Computed minimum optical phonon frequency and Poisson's ratio across crystals that contain oxygen

For this screening we calculated the minimum optical phonon frequency and Poisson's ratio of 12 crystals that contain oxygen using SevenNet-0 as implemented in SevenNet, and the results are collected in the table.

```
crystal             min. optical phonon at Γ (cm⁻¹)  Poisson's ratio
BSbO4 (P3_121)                                 49.9            0.240
CaLaTiAlO6 (F-43m)                           -169.0            0.269
Ti3SnPb2O9 (P-3m1)                           -202.5            0.292
KHf2BiO6 (P4/mmm)                            -153.5            0.296
ZrHfTa2O8 (Pm)                                 61.5            0.302
BaSr2Nb3O9 (P-3m1)                             57.1            0.319
MgZnGa4O8 (F-43m)                             115.7            0.324
CdSi2PbO7 (C2)                                 52.2            0.333
KLaO2 (P6_3/mmc)                               30.3            0.360
TiIr2RuO8 (Cmm2)                              112.8            0.374
CaZn2CdO4 (Pm)                                 64.0            0.378
HfZn4SiO8 (I-4)                                76.7            0.384
```

Crystals with a higher minimum optical phonon frequency mostly have a higher Poisson's ratio as well, though the trend is not strict. An exception to this trend shows up with ZrHfTa2O8 and KLaO2. Although ZrHfTa2O8 has the higher minimum optical phonon frequency of the two (61.5 cm⁻¹ against 30.3 cm⁻¹), its Poisson's ratio is lower, at 0.302 against 0.360. The same happens with MgZnGa4O8 and CaZn2CdO4. Although MgZnGa4O8 has the higher minimum optical phonon frequency of the two (115.7 cm⁻¹ versus 64.0 cm⁻¹), its Poisson's ratio is lower, with 0.324 for MgZnGa4O8 against 0.378 for CaZn2CdO4. Splitting the table helps here: crystals that contain titanium (3 of them) average -86.2 cm⁻¹ in minimum optical phonon frequency, the remaining ones 39.3 cm⁻¹. The minimum optical phonon frequency spans from -202.5 cm⁻¹ for Ti3SnPb2O9 up to 115.7 cm⁻¹ for MgZnGa4O8.

If a phonon frequency in this table is negative, read it as imaginary. In that case the structure is not stable as it stands.